For 8 crystals of space group R-3c, the lattice parameter c, mean nearest-neighbour distance and minimum optical phonon frequency were calculated with PBEsol using CP2K, and the results are collected in the following table.

| crystal | c (Å) | mean nearest-neighbour distance (Å) | min. optical phonon at Γ (cm⁻¹) |
|---|---|---|---|
| ScAlO3 | 12.4586 | 1.92 | −204.6 |
| LuGaO3 | 12.7898 | 2.01 | −146.6 |
| YGaO3 | 12.8829 | 2.02 | −122.8 |
| Al2O3 | 13.0600 | 1.87 | 299.3 |
| LiBiS3 | 14.1879 | 2.43 | −108.5 |
| Al2S3 | 16.3464 | 2.38 | 160.8 |
| Ga2S3 | 16.6254 | 2.39 | 55.1 |
| In2S3 | 17.6240 | 2.57 | 58.5 |

In general, the mean nearest-neighbour distance is larger where the lattice parameter c is larger, with some exceptions. Not every pair follows this rule. With 13.0600 Å against 12.7898 Å, Al2O3 has a larger lattice parameter c than LuGaO3, but its mean nearest-neighbour distance is smaller: 1.87 Å compared with 2.01 Å.

By convention, the table gives imaginary phonon frequencies as negative values. When a structure has an imaginary frequency, it is not stable in that form.